Using SIESTA with AM05, the density, volume per atom and density of states near the Fermi level were calculated for 16 crystals that contain arsenic. The table below shows what came out. We should keep in mind that the mean atomic mass is not a calculated result. It is simply read off from the formula.

| crystal | structure | density (g/cm³) | mean atomic mass (u) | volume per atom (Å³) | DOS within 0.2 eV of the Fermi level (states/eV per atom) |
|---|---|---|---|---|---|
| Re5As4 | I4/m | 13.8 | 136.7 | 16.474 | 0.7 |
| AuSbAsBr | R3m | 7.9 | 118.4 | 24.812 | 0.6 |
| MoAs2 | I4/mmm | 8.1 | 81.9 | 16.774 | 0.6 |
| AuSbAsI | R3m | 7.9 | 130.1 | 27.259 | 0.6 |
| Sn4As | I4/mmm | 7.3 | 110.0 | 25.144 | 0.5 |
| Pb4As | I4/mmm | 10.4 | 180.7 | 28.721 | 0.5 |
| GaBSbAs | P3m1 | 5.8 | 69.3 | 19.923 | 0.4 |
| Nb5As4 | I4/m | 7.7 | 84.9 | 18.333 | 0.4 |
| AsP4 | I4/mmm | 3.8 | 39.8 | 17.292 | 0.4 |
| AlNi2As | Pmc2_1 | 7.0 | 54.8 | 13.018 | 0.4 |
| AlAsN2 | P3m1 | 3.9 | 32.5 | 13.798 | 0.3 |
| Ga4SbAs2P3 | R3m | 4.5 | 64.3 | 23.647 | 0.2 |
| Al2Ga3As2N3 | R3m | 4.9 | 45.5 | 15.386 | 0.1 |
| Cd2AsF | P-6m2 | 5.9 | 79.7 | 22.510 | 0.1 |
| Ga3As2N | P3m1 | 5.4 | 62.2 | 19.197 | 0.1 |
| Ga5AsN4 | I-4m2 | 5.9 | 48.0 | 13.440 | 0.1 |

The crystal with the largest volume per atom is Pb4As (28.721 Å³), and the one with the smallest volume per atom is AlNi2As (13.018 Å³). Comparing any two crystals in the table, the one with the higher mean atomic mass will usually have the larger volume per atom too. This is a general pattern rather than a rule without exceptions.

Re5As4 does not follow this pattern. Its mean atomic mass of 136.7 u is higher than the 64.3 u of Ga4SbAs2P3, yet its volume per atom, 16.474 Å³, is smaller than that of Ga4SbAs2P3 (23.647 Å³). The 3 crystals that contain aluminium have a mean volume per atom of 14.067 Å³, while the rest have a mean of 21.040 Å³.